**Computed density of states near the Fermi level and defect formation energy for point defects in crystals that contain selenium**

Below are 8 point defects in crystals that contain selenium. The density of states near the Fermi level and defect formation energy in the table come from r2SCAN calculations run in VASP 6.6.1.

| crystal | crystal structure | defect | DOS within 0.4 eV of the Fermi level (states/eV per atom) | defect formation energy (eV) |
|---|---|---|---|---|
| Cd3Te2Se | C2 | Se vacancy, cell of 23 atoms | 0.0 | 2.476 |
| In4AgSbSe8 | R3m | Se vacancy (next to 3 In and 1 Sb), cell of 27 atoms | 0.0 | 1.294 |
| MgCd3Se4 | R-3m | Se vacancy (next to 6 Cd), cell of 31 atoms | 0.1 | 2.665 |
| ZrHfSe4 | R-3m | Se vacancy (next to 1 Hf, 3 Se and 3 Zr), cell of 23 atoms | 0.4 | 0.569 |
| CuRh2Se4 | spinel | Rh-on-Cu antisite, cell of 28 atoms | 0.5 | 0.218 |
| YSe | rock salt | Y interstitial, cell of 33 atoms | 0.5 | 9.973 |
| Y4TeSe2 | R-3m | Se vacancy, cell of 27 atoms | 0.6 | 4.563 |
| Ti5Se4 | I4/m | Ti interstitial, cell of 28 atoms | 0.7 | 0.796 |

The defect formation energy ranges from 0.218 eV for the Rh-on-Cu antisite in CuRh2Se4 up to 9.973 eV for the Y interstitial in YSe. I could not find a consistent link between the density of states near the Fermi level and the defect formation energy in these data.